# Computed lattice parameter c and mean nearest-neighbour distance for crystals with the rutile structure

All entries are calculated values: the lattice parameter c and mean nearest-neighbour distance of 13 crystals with the rutile structure, computed with PBEsol using the unnamed plane-wave code.

\begin{tabular}{lrr}
\hline
crystal & c (Å) & mean nearest-neighbour distance (Å) \\
\hline
FeF2 & 3.3036 & 1.9691 \\
IrS2 & 3.6871 & 2.3104 \\
IrO2 & 3.1536 & 1.9526 \\
CaF2 & 3.5410 & 2.2421 \\
RhS2 & 3.6728 & 2.3061 \\
SnO2 & 3.2120 & 2.0657 \\
MnO2 & 2.8416 & 1.8685 \\
MnF2 & 3.2729 & 2.0805 \\
MgBr2 & 3.9231 & 2.6371 \\
NiF2 & 3.0393 & 1.9834 \\
ZrO2 & 3.2403 & 2.0974 \\
IrSe2 & 3.9012 & 2.4417 \\
PtO2 & 3.1979 & 1.9771 \\
\hline
\end{tabular}

Mean nearest-neighbour distance and lattice parameter c are positively correlated in this set: crystals whose mean nearest-neighbour distance is larger mostly have a larger lattice parameter c. Compared with FeF2, SnO2 combines a larger mean nearest-neighbour distance (2.0657 Å versus 1.9691 Å) with a smaller lattice parameter c (3.2120 Å versus 3.3036 Å), contrary to the tendency stated above. Down the group, the mean nearest-neighbour distance rises at each step: IrO2 1.9526 Å, IrS2 2.3104 Å, IrSe2 2.4417 Å.